**Computed defect formation energy, gap between filled and empty levels and maximum atomic spin moment for a set of point defects in crystals that contain oxygen**

For 11 point defects in crystals that contain oxygen, the defect formation energy, gap between filled and empty levels and maximum atomic spin moment were calculated with PBEsol using Quantum ESPRESSO 7.5, and the results are gathered in the following table.

```
crystal     crystal structure                                                                  defect  defect formation energy (eV)  gap between filled and empty levels (eV)  max. spin moment of an atom (μB)
BaZrO3       cubic perovskite                                            Zr vacancy, cell of 34 atoms                         16.98                                     0.000                               0.4
SrAl2B2O7                 R32                                            Al vacancy, cell of 35 atoms                         12.90                                     0.025                               0.7
LaGaO3                   R-3c                                            La vacancy, cell of 29 atoms                         12.79                                     0.000                               0.4
AlGa3O6                    R3                                            Al vacancy, cell of 39 atoms                         12.31                                     0.000                               0.3
ZnSiO3                   C2/m                                            Si vacancy, cell of 29 atoms                         12.26                                     0.000                               0.8
ScGa2InO6               P-3m1                                            Ga vacancy, cell of 29 atoms                          9.60                                     0.000                               0.4
BaLaAlO4                 I4mm                                            Ba vacancy, cell of 34 atoms                          8.01                                     0.000                               0.2
Li3Al2GaO6               C2/m                                     Li-on-Al antisite, cell of 36 atoms                          6.98                                     0.000                               0.2
Al3NO3                   R-3m                                             N vacancy, cell of 55 atoms                          6.04                                     0.213                               0.1
MgCo4O8                   R3m                              Co vacancy (4-fold site), cell of 25 atoms                          3.60                                     0.000                               2.5
MnO                      R-3m  Mn vacancy, −3.6% biaxial strain in the (0001) plane, cell of 27 atoms                         −3.13                                     0.000                               3.9
```

The highest defect formation energy in the table is found for the Zr vacancy in BaZrO3, namely 16.98 eV, and the lowest for the Mn vacancy in MnO, namely −3.13 eV. In this table, the maximum atomic spin moment and the defect formation energy do not appear to be related in any clear way. All defects are treated as neutral, with their energies given for the exchange of atoms with the pure elements.